**Calculated density and mean nearest-neighbour distance for crystals that contain bismuth**

The density and mean nearest-neighbour distance tabulated here were calculated for 10 crystals that contain bismuth. The calculations used PBEsol and were run in VASP 6.6.1. Of the quantities tabulated, only the mean atomic mass is obtained from the formula rather than calculated.

```
crystal            mean atomic mass (u)  density (g/cm³)  mean nearest-neighbour distance (Å)
BiAs3Te3 (Cm)                    116.65             7.14                               2.8379
Na2YBiSb (P4/nmm)                 93.13             5.41                               2.9568
AuBiSe2 (P3m1)                   140.97             8.17                               2.6987
LaYSc3BiO9 (Cm)                   47.71             6.07                               2.1383
In5TlBi6 (P-4m2)                 169.36             9.64                               3.1407
LuPtBi (P-43m)                   193.01            12.91                               2.8398
Sr2GaBiO6 (Fm-3m)                 54.99             6.97                               2.1490
Cd3BiAs2P (P-6m2)                103.86             5.80                               2.6182
MgBi2O6 (C2/m)                    59.81             7.21                               2.0330
BiSb (P2/m)                      165.37             8.46                               2.9717
```

Crystals with a higher mean atomic mass tend, on the whole, to have a larger mean nearest-neighbour distance as well. An exception is AuBiSe2 compared with Na2YBiSb: although the mean atomic mass of AuBiSe2 is higher (140.97 u against 93.13 u), its mean nearest-neighbour distance is smaller (2.6987 Å against 2.9568 Å).